## Calculated values of density and volume per atom for elemental crystals

The table lists 14 elemental crystals together with their density and volume per atom, calculated with PBE in VASP 6.6.1. The densities obtained with PBE are usually slightly too low, since the volumes it gives are slightly larger than measured.

```
crystal      density (g/cm³)  volume per atom (Å³)
Re (R-3m)              20.68                 14.95
Ir (P6_2)              19.48                 16.39
Co (Fd-3m)              8.52                 11.48
Ni (Pm-3m)              7.75                 12.58
In (fcc)                6.94                 27.49
Zn (P6_222)             6.85                 15.84
As (Cmcm)               5.43                 22.89
Ge (P42_12)             4.58                 26.31
Ba (R-3m)               3.60                 63.26
Si (Ia-3d)              2.38                 19.63
S (diamond)             2.21                 24.11
Mg (Pm-3n)              1.73                 23.38
Na (I-43d)              1.03                 36.87
K (P6_422)              0.71                 91.51
```

The largest volume per atom in the table belongs to K, with 91.51 Å³, and the smallest to Co, with 11.48 Å³. The density and the volume per atom tend to move in opposite directions across the table. A counterexample is provided by In and Si. The density is 6.94 g/cm³ for In and 2.38 g/cm³ for Si, so that of In is higher. The volume per atom is 27.49 Å³ for In and 19.63 Å³ for Si, so that of In is larger. Density equals mean atomic mass over volume per atom. For In the mean atomic mass is 114.8 u, for Si it is 28.1 u, and the heavier atoms of In more than compensate for its larger volume per atom. That is why In is the denser crystal.